We ran PET-OMAD-S calculations in UPET for 15 crystals of space group Fm-3m. The table gives the resulting density, volume per atom and formation energy for each of them.

```
crystal     density (g/cm³)  volume per atom (Å³)  formation energy (eV/atom)
BaLi3                 2.066                 31.77                        0.10
InAu3                16.323                 17.95                       -0.09
Ba3WS6                4.622                 28.31                       -1.26
ScTaPb2S6             6.113                 22.62                       -0.82
Mg2CdWTe6             5.692                 32.40                        0.41
Cs2CdPbCl6            4.197                 31.58                       -1.54
Ba2SbPS6              4.514                 22.80                       -0.93
KBa3                  3.052                 61.35                        0.10
Ta3Mo                15.658                 16.94                       -0.06
Sr6BiAsN2             5.221                 26.64                       -0.95
AlRe3                17.077                 14.24                        0.00
ScTaGe2S6             4.268                 21.93                       -0.39
V3Mo                  7.667                 13.47                       -0.08
NbVIr6               19.038                 14.14                       -0.53
Nb3Mo                 9.219                 16.87                       -0.05
```

NbVIr6 stands out with the highest density in the table (19.038 g/cm³), and BaLi3 has the lowest density (2.066 g/cm³). The density and the volume per atom pull in opposite directions. A higher density usually means a smaller volume per atom. An exception to this trend shows up with Mg2CdWTe6 and ScTaGe2S6. Although Mg2CdWTe6 has the higher density of the two (5.692 g/cm³ against 4.268 g/cm³), its volume per atom is larger, at 32.40 Å³ against 21.93 Å³. Although the atoms of Mg2CdWTe6 take up more room than those of ScTaGe2S6, Mg2CdWTe6 is denser. This comes down to mass: the mean atomic mass is 111.05 u for Mg2CdWTe6 and 56.35 u for ScTaGe2S6. The mean density is 3.563 g/cm³ among the 4 crystals that contain barium and 10.043 g/cm³ among the rest.